All entries in the table come from MACE-MPA-0+D3(BJ) calculations in MACE and give the density and mean nearest-neighbour distance of 9 crystals of space group P4/nmm.

| crystal | density (g/cm³) | mean nearest-neighbour distance (Å) |
|---|---|---|
| AcClO | 7.5 | 2.6896 |
| LuIO | 8.0 | 2.5407 |
| LaCuTeO | 7.3 | 2.5101 |
| LaCuSeO | 7.0 | 2.4347 |
| LaCuSO | 6.4 | 2.3711 |
| As2Se2O | 5.8 | 2.3582 |
| BaSnF4 | 5.2 | 2.3543 |
| YInN2 | 7.0 | 2.2903 |
| NaLiO | 2.6 | 2.0984 |

Crystals with a higher density tend to have a larger mean nearest-neighbour distance as well. YInN2 runs against this trend: its density is higher than that of As2Se2O (7.0 g/cm³ against 5.8 g/cm³), yet its mean nearest-neighbour distance is smaller (2.2903 Å against 2.3582 Å). Going down the group, the mean nearest-neighbour distance rises at each step: LaCuSO 2.3711 Å, LaCuSeO 2.4347 Å, LaCuTeO 2.5101 Å.

The calculations say nothing about whether every one of these crystals can be made. Some are purely hypothetical.